The table lists mean nearest-neighbour distance, minimum direct gap and density for 9 crystals of two elements, calculated with rev-vdW-DF2 in CP2K 2026.2. Only the mean atomic mass is not a calculated quantity, as it is set by the formula.

| crystal | structure | mean nearest-neighbour distance (Å) | mean atomic mass (u) | minimum direct gap (eV) | density (g/cm³) |
|---|---|---|---|---|---|
| SnTe | rock salt | 3.232 | 123 | 0.182 | 6.06 |
| SnO2 | P4_2/mnm | 2.098 | 50 | 0.381 | 6.55 |
| Si2Ge | P3m1 | 2.393 | 43 | 0.578 | 3.33 |
| ZnSe | P4_2/mnm | 2.456 | 72 | 1.120 | 4.85 |
| V2O5 | P2_1/m | 1.709 | 26 | 1.702 | 3.73 |
| SiO2 | Cc | 1.621 | 20 | 5.430 | 2.29 |
| Te2C | Pa-3 | 1.941 | 89 | 1.415 | 4.05 |
| V2O5 | Cmcm | 1.701 | 26 | 2.258 | 2.97 |
| HgBr | I4/mmm | 2.633 | 140 | 2.245 | 7.51 |

A higher mean atomic mass mostly goes with a larger mean nearest-neighbour distance. One case against the tendency is Te2C versus Si2Ge: mean atomic mass 89 u against 43 u, but mean nearest-neighbour distance 1.941 Å against 2.393 Å, so the mean nearest-neighbour distance of Te2C is smaller. The largest mean nearest-neighbour distance belongs to SnTe (3.232 Å), the smallest to SiO2 (1.621 Å).